**Calculated maximum atomic spin moment and band gap on the k-point mesh of crystals that contain oxygen**

We calculated the maximum atomic spin moment and band gap on the k-point mesh of 15 crystals that contain oxygen. The calculations used r2SCAN and were run in VASP. The crystal structures were relaxed beforehand with another method, PBE+U. Zero stands for any gap under 0.1 eV.

```
crystal,max. spin moment of an atom (μB),gap on the k-point mesh (eV)
Li4VO4F (Cc),0.0,4.1
Ba3CaV2O9 (P6_3/mmc),0.0,1.9
K2Nb4Ni2O13 (C2/m),1.7,1.9
Ba4Fe2O7 (P2_1/c),3.9,1.9
Li3MnB2O6 (P2_1/c),3.8,1.2
Li2Ti3MnO8 (R-3m),4.4,0.7
CaVBO4 (Ccc2),1.9,0.7
Ba2CrSO6 (I4/mmm),3.7,0.6
Ca4Co2O7 (Cmce),2.9,0.5
V4Pb4O13 (P1),0.9,0.4
Na3V4HgO8 (C2/m),1.8,0.4
Mn3Ag2SnO8 (Cmc2_1),3.8,0.4
CrAlCd2O5 (Ima2),2.8,0.3
BaLu2Ni2O7 (C2/m),1.1,0.0
CrCoRuO4 (Imma),2.9,0.0
```

The 5 crystals that contain vanadium have a mean maximum atomic spin moment of 0.9 μB. The others have a mean of 3.1 μB. In this table, the band gap on the k-point mesh and the maximum atomic spin moment show no clear relation.